For this comparison I took 18 crystals of two elements and calculated their Fermi velocity and density of states near the Fermi level with PW91, using FLEUR. The atomic positions and cells had been relaxed with PBEsol before I ran these calculations. The mean atomic mass in the table follows from the formula alone, not from any calculation.

| crystal | structure | mean Fermi velocity (×10⁵ m/s) | mean atomic mass (u) | DOS within 0.2 eV of the Fermi level (states/eV per atom) |
|---|---|---|---|---|
| CoSi | P6_3/mmc | 3.45 | 43.5 | 0.819 |
| VGa2 | P6/mmm | 2.77 | 63.5 | 0.705 |
| Cr3Ge | Cu3Au type | 2.38 | 57.2 | 1.375 |
| TiAu | CsCl type | 2.75 | 122.4 | 1.280 |
| NiCu3 | Cu3Au type | 4.92 | 62.3 | 0.520 |
| WMo3 | P4/mmm | 4.78 | 117.9 | 0.544 |
| VFe | CsCl type | 2.84 | 53.4 | 1.323 |
| PdRu3 | Cu3Au type | 5.20 | 102.4 | 1.167 |
| NaSn2 | Fmmm | 9.27 | 86.8 | 0.435 |
| AuSn | NiAs type | 11.53 | 157.8 | 0.325 |
| AlAg | P3m1 | 8.73 | 67.4 | 0.264 |
| AgRu | P4/mmm | 3.72 | 104.5 | 1.375 |
| CdPt | R-3m | 7.18 | 153.7 | 0.518 |
| CaHg | CsCl type | 7.84 | 120.3 | 0.560 |
| CoSi2 | fluorite | 7.55 | 38.4 | 0.339 |
| IrRu3 | Cu3Au type | 6.71 | 123.9 | 0.917 |
| BePd | CsCl type | 5.71 | 57.7 | 0.402 |
| AgW3 | Cmmm | 5.52 | 164.8 | 0.602 |

VGa2 and TiAu have almost the same Fermi velocity, 2.77 ×10⁵ m/s and 2.75 ×10⁵ m/s, but clearly different densities of states near the Fermi level: 0.705 states/eV per atom and 1.280 states/eV per atom. The Fermi velocity and the density of states near the Fermi level largely move against each other: the higher the one, the lower the other, as a rule.

The tendency does not hold for IrRu3 compared with WMo3. Although the Fermi velocity of IrRu3 is higher (6.71 ×10⁵ m/s against 4.78 ×10⁵ m/s), its density of states near the Fermi level, 0.917 states/eV per atom, is higher than the 0.544 states/eV per atom of WMo3. Likewise, CaHg has a higher Fermi velocity than BePd (7.84 ×10⁵ m/s and 5.71 ×10⁵ m/s), while the density of states near the Fermi level of CaHg, 0.560 states/eV per atom, is higher than the 0.402 states/eV per atom of BePd.